Using SIESTA with RPBE, I obtained electron affinity, ionisation energy and band gap for 13 films with (010) faces. These are listed in the table. For the structures, I used those obtained earlier by relaxation with PBEsol.

```
crystal       crystal structure    film  electron affinity (eV)  ionisation energy (eV)  band gap (eV)
PbSO3(010)               P2_1/m   8.0 Å                     3.1                     5.7          2.614
Sr2Si(010)                 Pnma  10.2 Å                     1.0                     1.5          0.497
AgPS3(010)                 C2/m  13.5 Å                     3.7                     5.1          1.450
HfSnO4(010)              P2_1/m   6.9 Å                     3.7                     6.5          2.891
NbGaO4(010)                Cmmm  13.4 Å                     5.1                     7.0          1.861
YScN2(010)                 C2/m   5.0 Å                     2.2                     2.4          0.240
ScInN2(010)              Pna2_1   7.0 Å                     2.3                     4.0          1.680
TiO2(010)                P2_1/c   7.3 Å                     3.4                     5.3          1.929
GeSn2N4(010)             P2_1/m   6.6 Å                     5.1                     5.5          0.462
Sc2AlN3(010)               C2/c  13.9 Å                     3.1                     3.6          0.479
NbVO5(010)                   Cm   3.7 Å                     4.2                     6.4          2.242
AlInO3(010)                  Cc   6.1 Å                     4.1                     6.3          2.169
ZnGeN2(010)              P2_1/c  15.9 Å                     4.0                     5.6          1.697
```

Sorting by band gap shows a tendency: the crystals with a larger band gap mostly have a higher ionisation energy. PbSO3(010) and NbGaO4(010) are an exception. PbSO3(010) has the larger band gap (2.614 eV against 1.861 eV). Yet its ionisation energy is lower, at 5.7 eV against 7.0 eV. I record a further deviation for ScInN2(010) relative to GeSn2N4(010): the band gap of ScInN2(010) (1.680 eV) is larger than that of GeSn2N4(010) (0.462 eV), whereas the ionisation energy of ScInN2(010) (4.0 eV) is lower than that of GeSn2N4(010) (5.5 eV). For the 6 crystals that contain oxygen, the band gap averages 2.284 eV. For all other crystals in the table it averages 0.929 eV. I find the largest band gap for HfSnO4(010) (2.891 eV) and the smallest for YScN2(010) (0.240 eV).